Computed mean nearest-neighbour distance, Fermi velocity and formation energy of selected crystals that contain lithium

The table lists the mean nearest-neighbour distance, Fermi velocity and formation energy of 11 crystals that contain lithium, calculated with LDA in SIESTA 5.4.2.

| crystal | structure | mean nearest-neighbour distance (Å) | mean Fermi velocity (×10⁵ m/s) | formation energy (eV/atom) |
|---|---|---|---|---|
| LiSc2Co | Heusler | 2.704 | 4.0 | −0.20 |
| LiO | P4_2/mmc | 1.878 | 4.7 | −1.41 |
| LiIn | Fd-3m | 2.900 | 6.1 | −0.35 |
| LiBi | NiAs type | 2.764 | 6.6 | −0.23 |
| LiAlPtSn | F-43m | 2.739 | 7.0 | −0.55 |
| LiPt2Sn | Heusler | 2.706 | 8.0 | −0.55 |
| Li2CdGe | Heusler | 2.702 | 9.1 | −0.33 |
| LiIn2Rh | Heusler | 2.765 | 9.2 | −0.47 |
| Li2CdSn | Heusler | 2.813 | 9.9 | −0.39 |
| LiCdPtSn | F-43m | 2.796 | 10.4 | −0.50 |
| Li2AgGe | Heusler | 2.625 | 10.5 | −0.30 |

A clear trend of the mean nearest-neighbour distance with the Fermi velocity is not found for these crystals.